### Crystals that contain boron: density of states near the Fermi level, volume per atom and density

Recorded below are the density of states near the Fermi level, volume per atom and density of 16 crystals that contain boron. Every value was calculated with PBEsol using SIESTA.

```json
[
  {"crystal": "Sc2Ge2B", "structure": "I4/mmm", "DOS within 0.2 eV of the Fermi level (states/eV per atom)": 0.57, "volume per atom (Å³)": 18.32, "density (g/cm³)": 4.459},
  {"crystal": "LuNi2B2C", "structure": "I4/mmm", "DOS within 0.2 eV of the Fermi level (states/eV per atom)": 0.49, "volume per atom (Å³)": 10.30, "density (g/cm³)": 8.762},
  {"crystal": "Mg2Ni3B", "structure": "R-3m", "DOS within 0.2 eV of the Fermi level (states/eV per atom)": 0.47, "volume per atom (Å³)": 11.49, "density (g/cm³)": 5.674},
  {"crystal": "Ta2B", "structure": "I4/mcm", "DOS within 0.2 eV of the Fermi level (states/eV per atom)": 0.46, "volume per atom (Å³)": 13.34, "density (g/cm³)": 15.468},
  {"crystal": "Cr2AlB2", "structure": "Cmmm", "DOS within 0.2 eV of the Fermi level (states/eV per atom)": 0.46, "volume per atom (Å³)": 9.29, "density (g/cm³)": 5.458},
  {"crystal": "CoNi2RuB4", "structure": "Pm", "DOS within 0.2 eV of the Fermi level (states/eV per atom)": 0.39, "volume per atom (Å³)": 8.26, "density (g/cm³)": 8.053},
  {"crystal": "LaAu2B2", "structure": "I4/mmm", "DOS within 0.2 eV of the Fermi level (states/eV per atom)": 0.33, "volume per atom (Å³)": 15.66, "density (g/cm³)": 11.757},
  {"crystal": "ScB2", "structure": "P6/mmm", "DOS within 0.2 eV of the Fermi level (states/eV per atom)": 0.30, "volume per atom (Å³)": 9.85, "density (g/cm³)": 3.740},
  {"crystal": "AgPbBO4", "structure": "I-4", "DOS within 0.2 eV of the Fermi level (states/eV per atom)": 0.30, "volume per atom (Å³)": 13.99, "density (g/cm³)": 6.612},
  {"crystal": "LuB2", "structure": "P6/mmm", "DOS within 0.2 eV of the Fermi level (states/eV per atom)": 0.29, "volume per atom (Å³)": 10.87, "density (g/cm³)": 10.008},
  {"crystal": "LaMo2B2", "structure": "I4/mmm", "DOS within 0.2 eV of the Fermi level (states/eV per atom)": 0.29, "volume per atom (Å³)": 15.14, "density (g/cm³)": 7.731},
  {"crystal": "Nb2BO", "structure": "R-3m", "DOS within 0.2 eV of the Fermi level (states/eV per atom)": 0.28, "volume per atom (Å³)": 11.69, "density (g/cm³)": 7.551},
  {"crystal": "Li2BC2", "structure": "I4/mmm", "DOS within 0.2 eV of the Fermi level (states/eV per atom)": 0.25, "volume per atom (Å³)": 9.60, "density (g/cm³)": 1.685},
  {"crystal": "Sc2InBN4", "structure": "P4/mmm", "DOS within 0.2 eV of the Fermi level (states/eV per atom)": 0.11, "volume per atom (Å³)": 11.16, "density (g/cm³)": 5.049},
  {"crystal": "BaSiBH", "structure": "P3m1", "DOS within 0.2 eV of the Fermi level (states/eV per atom)": 0.08, "volume per atom (Å³)": 15.50, "density (g/cm³)": 4.745},
  {"crystal": "B5As4N", "structure": "R3m", "DOS within 0.2 eV of the Fermi level (states/eV per atom)": 0.03, "volume per atom (Å³)": 12.35, "density (g/cm³)": 4.945}
]
```

Whether the density is high or low tells little about the volume per atom of these crystals. The density equals the mean atomic mass divided by the volume per atom. With the mass in u and the volume in Å³, the quotient is multiplied by 1.6605 to give g/cm³. Of the crystals in the table, Sc2Ge2B has the largest volume per atom, at 18.32 Å³, and CoNi2RuB4 the smallest, at 8.26 Å³. For the 3 crystals that contain nickel, the mean volume per atom comes to 10.02 Å³. The remaining crystals average 12.83 Å³.

Whether all of these crystals can actually be made is not established by calculations of this kind, and some exist only as theoretical structures.